We report the minimum direct gaps of 8 crystals of space group C2/m that contain oxygen, calculated at the WC level with Quantum ESPRESSO. Prior to these calculations, all structures were relaxed using PBE. Values of the mean atomic mass are derived from the formula rather than from the calculations.

| crystal | mean atomic mass (u) | minimum direct gap (eV) |
|---|---|---|
| Al2O3 | 20 | 4.6 |
| Lu2O3 | 80 | 4.2 |
| LaScO3 | 46 | 3.8 |
| KHf2BiO6 | 70 | 3.2 |
| KZr2BiO6 | 53 | 3.1 |
| MgV2O6 | 25 | 2.6 |
| Li2V4O11 | 23 | 1.5 |
| V4Ag2O11 | 35 | 0.9 |

Comparison of the minimum direct gap with the mean atomic mass reveals no consistent trend across these crystals.